Here you'll find 6 films with (010) faces that contain phosphorus. For each, the work function and density of states near the Fermi level were calculated with LDA in VASP. Before these calculations, all structures had been relaxed with PBE.

<table>
<tr><th>crystal</th><th>crystal structure</th><th>film</th><th>work function (eV)</th><th>DOS within 0.2 eV of the Fermi level (states/eV per atom)</th></tr>
<tr><td>Zr2CoP(010)</td><td>P2_1/m</td><td>3.6 Å</td><td>3.8</td><td>1.04</td></tr>
<tr><td>Ta2AsP(010)</td><td>Imm2</td><td>6.8 Å</td><td>5.0</td><td>0.51</td></tr>
<tr><td>B3PN2(010)</td><td>Cm</td><td>8.0 Å</td><td>6.0</td><td>0.08</td></tr>
<tr><td>WP2(010)</td><td>Cmc2_1</td><td>16.8 Å</td><td>5.1</td><td>0.34</td></tr>
<tr><td>Cs2ZrAsP(010)</td><td>Immm</td><td>10.7 Å</td><td>3.1</td><td>0.89</td></tr>
<tr><td>Nb2AsP(010)</td><td>Imm2</td><td>6.9 Å</td><td>4.9</td><td>0.61</td></tr>
</table>

In most cases, the crystals with a higher density of states near the Fermi level show a smaller work function. Zr2CoP(010) doesn't follow this tendency: its density of states near the Fermi level is higher than that of Cs2ZrAsP(010) (1.04 states/eV per atom against 0.89 states/eV per atom), yet its work function is larger (3.8 eV against 3.1 eV).